# Computed maximum gap near the Fermi level and distance to the site's neighbours across point defects in crystals that contain phosphorus

This table covers 9 point defects in crystals that contain phosphorus. It shows maximum gap near the Fermi level and distance to the site's neighbours. Each value is a PBE result from VASP.

| crystal | crystal structure | defect | max. gap near the Fermi level (eV) | mean distance to neighbours (Å) |
|---|---|---|---|---|
| SnPS3 | – | Pb-doped, sheet, cell of 30 atoms | 1.66 | 3.0287 |
| Ga4As3P | Amm2 | Se-doped, cell of 32 atoms | 0.24 | 2.6015 |
| AlGa3As2P2 | Pmm2 | 16.7% Cd | 0.79 | 2.5921 |
| Al3InAs3P | R3m | Se-doped, cell of 48 atoms | 0.69 | 2.5852 |
| Al3AsP2 | C222 | 25% Se | 1.23 | 2.5582 |
| Al5In2P7 | R3m | Zn-doped, cell of 42 atoms | 1.26 | 2.4176 |
| Zn2PI | – | Si-doped, sheet, cell of 36 atoms | 1.00 | 2.3879 |
| BP | I-4m2 | Ge-doped, +1.5% biaxial strain in the (001) plane, cell of 32 atoms | 0.78 | 2.2448 |
| B4PN3 | Cm | C-doped, cell of 32 atoms | 0.38 | 1.6345 |

No clear link between distance to the site's neighbours and maximum gap near the Fermi level appears here. Of all the crystals here, Pb-doped SnPS3 has the largest maximum gap near the Fermi level. Its value is 1.66 eV. The smallest maximum gap near the Fermi level is that of Se-doped Ga4As3P, 0.24 eV.